Table of single layers with mean nearest-neighbour distance and band gap

Here we collect mean nearest-neighbour distance and band gap of 10 single layers, each value calculated with LDA using GPAW 26.7.0.

\begin{tabular}{lrr}
\hline
crystal & mean nearest-neighbour distance (Å) & band gap (eV) \\
\hline
SbAsTe2Se & 2.8121 & 0.62 \\
LiAlI4 & 2.7366 & 1.46 \\
Ge2Sb2S5 & 2.6347 & 0.49 \\
TaMoSe4 & 2.5245 & 0.00 \\
Ti2TeSe2S & 2.4908 & 0.00 \\
GeSnS2 & 2.4477 & 1.24 \\
Al4Te2SeS & 2.4394 & 1.60 \\
W2Mo2Se5S3 & 2.4266 & 1.67 \\
VPtSn2S8 & 2.3661 & 0.00 \\
Cu2MoS4 & 2.2278 & 1.23 \\
\hline
\end{tabular}

The mean nearest-neighbour distance spans from 2.2278 Å for Cu2MoS4 to 2.8121 Å for SbAsTe2Se. The band gap does not follow the mean nearest-neighbour distance in any clear way here.